## Crystals that contain gallium compared by band gap and mean nearest-neighbour distance

VASP calculations with OFR2 give the band gap and mean nearest-neighbour distance of the 11 crystals that contain gallium listed here.

| crystal | structure | band gap (eV) | mean nearest-neighbour distance (Å) |
|---|---|---|---|
| Ba3GaO | Pm-3m | 0.00 | 2.902 |
| HfZn3AlGa2 | C2/m | 0.00 | 2.733 |
| BaMgGa3 | I-4m2 | 0.00 | 2.808 |
| Sr3GaO | Pm-3m | 0.00 | 2.754 |
| GaAs | rock salt | 0.00 | 2.647 |
| GaAgO2 | P6_3/mmc | 0.75 | 2.018 |
| GaInP2 | P3m1 | 0.78 | 2.403 |
| Al3GaSb4 | R3m | 0.80 | 2.653 |
| AgGaS2 | P3m1 | 0.95 | 2.431 |
| GaAl3As4 | R3m | 1.44 | 2.449 |
| GaN | wurtzite | 1.84 | 1.947 |

A larger mean nearest-neighbour distance tends to go with a smaller band gap. An exception is GaAl3As4: its mean nearest-neighbour distance is larger than that of GaAgO2 (2.449 Å against 2.018 Å), yet its band gap is larger (1.44 eV against 0.75 eV). For GaAs and Al3GaSb4, the mean nearest-neighbour distances are close (2.647 Å, 2.653 Å), the band gaps distinctly apart (0.00 eV, 0.80 eV). The mean nearest-neighbour distance ranges from 1.947 Å for GaN to 2.902 Å for Ba3GaO.